Films that contain silicon: calculated work function and density of states near the Fermi level

The table that follows reports the work function and density of states near the Fermi level of 8 films that contain silicon, each calculated with LDA in VASP. Before these calculations, the structures had been relaxed with r2SCAN.

```
crystal,crystal structure,film,work function (eV),DOS within 0.2 eV of the Fermi level (states/eV per atom)
NiSi(010),Pmmn,14.6 Å,5.1,0.3
TiSi2(110),Fddd,6.2 Å,5.0,0.5
CoPtSiGe(010),Pmc2_1,6.0 Å,4.9,0.6
Si3Ge4C(11-20),P3m1,5.6 Å,4.9,0.2
ZrNi2Si2(100),I4/mmm,11.2 Å,4.8,0.8
Ti2NiIrSi2(100),Pmn2_1,3.7 Å,4.8,1.0
Ti2SiGe(100),Pmn2_1,5.5 Å,4.3,0.6
TiSi(001),Pnma,9.9 Å,4.3,0.9
```

Among these crystals, Ti2NiIrSi2(100) has the highest density of states near the Fermi level at 1.0 states/eV per atom, while Si3Ge4C(11-20) has the lowest at 0.2 states/eV per atom. The density of states near the Fermi level and the work function largely run against each other, so a higher density of states near the Fermi level mostly comes with a smaller work function.

The trend does not hold for Ti2NiIrSi2(100) and Ti2SiGe(100). Although the density of states near the Fermi level of Ti2NiIrSi2(100), 1.0 states/eV per atom, is higher than that of Ti2SiGe(100), 0.6 states/eV per atom, its work function is larger, at 4.8 eV against 4.3 eV. The 4 crystals that contain titanium have a mean density of states near the Fermi level of 0.8 states/eV per atom, while the others average 0.5 states/eV per atom.